### Computed surface energy and mean nearest-neighbour distance of films with (110) faces

This table holds surface energy and mean nearest-neighbour distance of 7 films with (110) faces. None of it is measured. I calculated everything with MACE-MPA-0 in MACE.

| crystal | crystal structure | film | surface energy (J/m²) | mean nearest-neighbour distance (Å) |
|---|---|---|---|---|
| VFe(110) | CsCl type | 8.0 Å | 2.36 | 2.4056 |
| Cs2IBr(110) | P4/mmm | 15.5 Å | 0.15 | 3.8205 |
| HfNiSn(110) | half-Heusler | 6.5 Å | 1.63 | 2.6062 |
| Ti2CN(110) | P4/mmm | 12.9 Å | 1.94 | 2.0924 |
| AlGaAu(110) | P4mm | 6.5 Å | 0.60 | 2.6544 |
| ZrO2(110) | I4_1/amd | 4.2 Å | 1.56 | 1.9904 |
| MnCoPd2(110) | Pmmm | 8.9 Å | 1.47 | 2.5763 |

A larger mean nearest-neighbour distance tends to go with a lower surface energy, though not in every case. Compare VFe(110) and ZrO2(110). The mean nearest-neighbour distance of VFe(110) is larger (2.4056 Å against 1.9904 Å), but its surface energy, 2.36 J/m², is higher than that of ZrO2(110), 1.56 J/m². For HfNiSn(110) and AlGaAu(110) the mean nearest-neighbour distance is almost equal (2.6062 Å, 2.6544 Å). Their surface energies differ clearly, 1.63 J/m² and 0.60 J/m². Of all entries, VFe(110) has the highest surface energy (2.36 J/m²) and Cs2IBr(110) the lowest (0.15 J/m²).